Substitution energy and density of states near the Fermi level of aluminium-doped crystals

The substitution energy and density of states near the Fermi level given below for 13 aluminium-doped crystals were obtained from r2SCAN calculations performed with VASP.

```
crystal     crystal structure                      defect  substitution energy (eV)  DOS within 0.4 eV of the Fermi level (states/eV per atom)
PdIrGe                 P4/nmm  Al-doped, cell of 24 atoms                      −0.6                                                      0.624
GaFeCo2               Heusler  Al-doped, cell of 32 atoms                      −0.6                                                      0.452
MgZnAg6                P4/mmm  Al-doped, cell of 32 atoms                       0.3                                                      0.267
ZrGaCo2               Heusler  Al-doped, cell of 32 atoms                      −0.4                                                      0.472
La5Pb3               P6_3/mcm  Al-doped, cell of 32 atoms                       1.4                                                      0.882
WMoSi2C4                 P3m1  Al-doped, cell of 32 atoms                       0.5                                                      0.383
W4Si5Ge3                 Amm2  Al-doped, cell of 24 atoms                      −0.8                                                      0.191
Si3Pb                   P-4m2  Al-doped, cell of 32 atoms                      −0.6                                                      0.192
HfVSi                  P4/nmm  Al-doped, cell of 24 atoms                       1.7                                                      0.490
WMoSi2Ge2                Cmmm  Al-doped, cell of 36 atoms                      −0.7                                                      0.166
Ta6SiGe                  Pm-3  Al-doped, cell of 32 atoms                       0.5                                                      0.895
LaIrSi3                  I4mm  Al-doped, cell of 25 atoms                       0.2                                                      0.288
Si4GeSn2C5                 Pm  Al-doped, cell of 24 atoms                      −1.4                                                      0.072
```

Across the table, the substitution energy is highest for Al-doped HfVSi (1.7 eV) and lowest for Al-doped Si4GeSn2C5 (−1.4 eV). The density of states near the Fermi level and the substitution energy are positively correlated in this set, in that a higher density of states near the Fermi level usually goes together with a higher substitution energy. A comparison of Al-doped PdIrGe and Al-doped MgZnAg6 runs against this tendency. Al-doped PdIrGe has the higher density of states near the Fermi level of the two (0.624 states/eV per atom against 0.267 states/eV per atom), while its substitution energy (−0.6 eV) is lower than that of Al-doped MgZnAg6 (0.3 eV). The defect energies correspond to neutral defects, referenced to the pure elements for any atoms added or removed.